Films with (100) faces that contain antimony: calculated mean nearest-neighbour distance and net spin moment per atom

This table gathers calculated values of the mean nearest-neighbour distance and net spin moment per atom for 13 films with (100) faces that contain antimony. All of them come from PBEsol calculations run in VASP.

| crystal | crystal structure | film | mean nearest-neighbour distance (Å) | net moment per atom (μB) |
|---|---|---|---|---|
| CoSb2O6(100) | P4_2/mnm | 7.0 Å | 1.96 | 0.344 |
| CoSbS(100) | Pmn2_1 | 5.4 Å | 2.20 | 0.123 |
| CeZnSbO(100) | P4/nmm | 8.2 Å | 2.42 | 0.249 |
| Co2Sb(100) | P4/nmm | 9.3 Å | 2.44 | 0.670 |
| InCo2Sb(100) | P2_1 | 4.9 Å | 2.46 | 0.580 |
| Cr2SbAs(100) | Pmn2_1 | 5.5 Å | 2.50 | 1.464 |
| NaFe2Sb2(100) | I4/mmm | 6.9 Å | 2.61 | 0.902 |
| Mn2Sb(100) | P4/nmm | 3.9 Å | 2.63 | 2.284 |
| CeCuSb2(100) | P4/nmm | 4.3 Å | 2.76 | 0.215 |
| NaMnSb(100) | P4/nmm | 10.8 Å | 2.79 | 1.232 |
| CeAuSb2(100) | P4/nmm | 4.4 Å | 2.83 | 0.248 |
| CeAgSb2(100) | P4/nmm | 6.5 Å | 2.93 | 0.118 |
| PrSbTe(100) | P4/nmm | 4.3 Å | 3.00 | 0.667 |

Sorting the table by net spin moment per atom does not bring the mean nearest-neighbour distance into any recognisable order. For Co2Sb(100) and PrSbTe(100), the net spin moment per atom is almost equal, at 0.670 μB and 0.667 μB, whereas the mean nearest-neighbour distance is clearly different, at 2.44 Å and 3.00 Å.